Crystals that contain palladium: calculated Poisson's ratio, Young's modulus and volume per atom

Using PET-OMat-S as implemented in UPET 0.3.1, we computed the Poisson's ratio, Young's modulus and volume per atom of 12 crystals that contain palladium. The table below summarizes these values.

```
crystal             Poisson's ratio  Young's modulus (GPa)  volume per atom (Å³)
Co2Ni3PdRu2 (Pmm2)            0.302                  226.4                  12.3
Mn6FePd (Pm-3)                0.306                  162.3                  11.6
NiPdSi2 (Pmn2_1)              0.335                  148.4                  13.6
NiPdSi2 (Pmm2)                0.351                  143.1                  13.0
MnNiPd2 (Pmm2)                0.338                  138.6                  13.9
Mn2PdPt (Pmmm)                0.318                  132.5                  15.1
AgAuPd2 (C2/m)                0.362                  112.8                  16.5
Al4NiPdO8 (F-43m)             0.416                   90.3                  10.3
InNiPdSb (Pmn2_1)             0.352                   80.2                  18.7
AuPd (P4/mmm)                 0.412                   78.6                  16.6
Pd3Sn2Sb2 (Cm)                0.369                   66.6                  21.5
NiPd5Te6 (P-3m1)              0.391                   58.9                  21.4
```

As a rule, though not without exceptions, a higher Young's modulus goes along with a lower Poisson's ratio in this set. Compare Al4NiPdO8 with Pd3Sn2Sb2. The Young's modulus is higher for Al4NiPdO8 (90.3 GPa against 66.6 GPa), but the Poisson's ratio of Al4NiPdO8 is higher (0.416 against 0.369). The 3 crystals that contain manganese have a mean Poisson's ratio of 0.321, while the others average 0.366. Some of these crystals exist only on paper, and calculations of this kind cannot show whether all of them can be made.